Table of effective electron mass and band gap for crystals that contain tellurium

For each of 18 crystals that contain tellurium, the file records the effective electron mass and band gap as calculated with mBJ using VASP. The crystal structures had been relaxed beforehand with PBEsol, not with the method used for these calculations.

| crystal | structure | electron mass (mₑ) | band gap (eV) |
|---|---|---|---|
| MgZn2TeSe2 | P3m1 | 0.229 | 2.09 |
| Zn2CdTeSe2 | P3m1 | 0.181 | 1.89 |
| NaBiTeSe | P3m1 | 0.407 | 1.13 |
| MgTeO4 | Cmcm | 0.641 | 3.86 |
| ScAgTe2 | R3m | 0.627 | 0.68 |
| Hg2Pb2Te2SeS | Pmm2 | 0.287 | 0.64 |
| Mg2TeSe | R-3m | 0.284 | 1.23 |
| Cu3TeS3Cl | R3m | 0.839 | 0.97 |
| PbPTe3 | P2_1/c | 0.401 | 0.77 |
| Zn2HgTeSe2 | P3m1 | 0.128 | 1.12 |
| GaInHgTe4 | Ama2 | 0.186 | 0.40 |
| TeO3 | R-3c | 0.633 | 2.48 |
| GeTeO4 | Cmmm | 0.833 | 1.20 |
| Ge4PbTe2Se3 | R3m | 0.246 | 0.53 |
| BaTe | rock salt | 0.430 | 2.25 |
| Mg2HgTe3 | P3m1 | 0.136 | 1.22 |
| Zn3TeO6 | R3 | 0.391 | 2.94 |
| Zn3TeSeS | P3m1 | 0.229 | 1.69 |

The values of effective electron mass span from 0.128 mₑ (Zn2HgTeSe2) up to 0.839 mₑ (Cu3TeS3Cl). Sorting by band gap does not bring the values of effective electron mass into any recognisable order. Of the crystals in the table, 4 contain oxygen. Their mean effective electron mass is 0.625 mₑ, whereas the others average 0.329 mₑ.